For 9 crystals that contain gallium, the table gives the Young's modulus and elastic constant C11 as calculated with SevenNet-l3i5. The calculations were run in SevenNet.

| crystal | Young's modulus (GPa) | C11 (GPa) |
|---|---|---|
| Al2GaInSe6 (R3) | 30.2 | 93.3 |
| Al4GaSb3P2 (R3m) | 65.5 | 89.9 |
| GaAgO2 (R-3m) | 117.7 | 205.5 |
| MgGa6Co6 (P6/mmm) | 140.3 | 214.6 |
| GdGa3O6 (R3) | 155.8 | 275.3 |
| GaInN2 (P-4m2) | 171.8 | 258.4 |
| Ga2InN3 (P6_3mc) | 185.7 | 251.4 |
| TiAl2GaO6 (R3) | 240.3 | 369.6 |
| YSc2GaN4 (I4/mmm) | 277.2 | 316.7 |

The lowest Young's modulus belongs to Al2GaInSe6, at 30.2 GPa. The highest belongs to YSc2GaN4, at 277.2 GPa. Crystals with a higher Young's modulus mostly have a higher elastic constant C11 as well. Ga2InN3 and GdGa3O6 go against this. The Young's modulus of Ga2InN3 is higher (185.7 GPa against 155.8 GPa), but its elastic constant C11 is lower than that of GdGa3O6 (251.4 GPa against 275.3 GPa). If you separate the 3 crystals that contain nitrogen from the others, the mean Young's modulus comes to 211.6 GPa for them and 125.0 GPa for the rest.